Listed are 15 films that contain antimony and their minimum direct gap, electron affinity and ionisation energy. The calculations used WC and were carried out in SIESTA. The structures come from an earlier relaxation with PBEsol.

```
crystal,crystal structure,film,minimum direct gap (eV),electron affinity (eV),ionisation energy (eV)
Y2CoAgSb2(11-20),R3m,4.6 Å,0.3,3.03,3.3
ScPdSb(110),half-Heusler,4.4 Å,0.7,3.28,3.9
GaIn2SbAs2(11-20),P3m1,4.3 Å,1.7,3.57,5.0
GaIn4Sb5(100),Imm2,4.6 Å,1.3,3.59,4.7
Ga5SbAs4(11-20),R3m,4.1 Å,1.7,3.59,5.1
In2SbAs(110),–,"9 Å, Sb at the surface",0.7,3.66,4.4
AlGaSbAs(11-20),P3m1,4.2 Å,1.7,3.67,5.3
AlGa2Sb2As(010),Imm2,4.2 Å,1.2,3.68,4.8
Ga3Sb2As(100),Imm2,4.2 Å,1.5,3.68,4.9
In3SbAsP(010),Cm,8.7 Å,1.1,3.71,4.8
CdSbS2Br(010),C2/m,3.9 Å,2.5,3.77,6.2
Al2SbP(11-20),P3m1,8.2 Å,1.2,3.77,5.0
ZnSb(010),Pbca,7.7 Å,1.0,3.91,4.5
BiSbSe3(100),Pnma,17.4 Å,1.0,4.30,5.3
InBSbP(11-20),P3m1,5.8 Å,0.6,4.56,4.8
```

CdSbS2Br(010) has the largest minimum direct gap in the table, 2.5 eV. The smallest minimum direct gap belongs to Y2CoAgSb2(11-20), at 0.3 eV. Where the minimum direct gap is larger, the ionisation energy is mostly higher too. GaIn4Sb5(100) and BiSbSe3(100) go against this. Although GaIn4Sb5(100) has the larger minimum direct gap of the two (1.3 eV and 1.0 eV), its ionisation energy of 4.7 eV is lower than the 5.3 eV of BiSbSe3(100). ZnSb(010) and InBSbP(11-20) form a further exception. For ZnSb(010) the minimum direct gap is 1.0 eV and for InBSbP(11-20) it is 0.6 eV, so ZnSb(010) has the larger minimum direct gap. Even so, the ionisation energy of ZnSb(010), 4.5 eV, is lower than that of InBSbP(11-20), 4.8 eV.